**The maximum atomic spin moment and work function of films that contain chromium**

The table covers 10 films that contain chromium. Its columns give the maximum atomic spin moment and work function. Every value comes from a calculation with r2SCAN in the unnamed plane-wave code. The crystal structures were relaxed beforehand with PBE.

```
crystal            crystal structure                     film  max. spin moment of an atom (μB)  work function (eV)
Li2CrO3(010)                      Cc                   12.7 Å                             2.145                5.34
CrSb(10-10)                NiAs type                   10.4 Å                             3.338                5.09
MnCr2Te6(001)                      –   8 Å, Cr at the surface                             3.487                5.09
CrAgTe2(11-20)                   R3m                    6.2 Å                             3.418                5.09
Cr3Te4(001)                     C2/m                   18.4 Å                             3.538                4.98
Cr2NiTe4(001)                   C2/m                   11.9 Å                             3.381                4.77
CrAs(010)                       Pnma                    5.4 Å                             3.170                4.72
Cr2Ni5Mo3Si5(110)                  –  10 Å, Cr at the surface                             3.484                4.61
CrSb2(101)                    I4/mcm                    4.3 Å                             3.938                4.16
NbCrP(001)                      Pnma                    3.7 Å                             0.488                4.05
```

The maximum atomic spin moment is largest for CrSb2(101) and smallest for NbCrP(001). The values are 3.938 μB and 0.488 μB. Knowing the maximum atomic spin moment of a crystal in this table says little about its work function.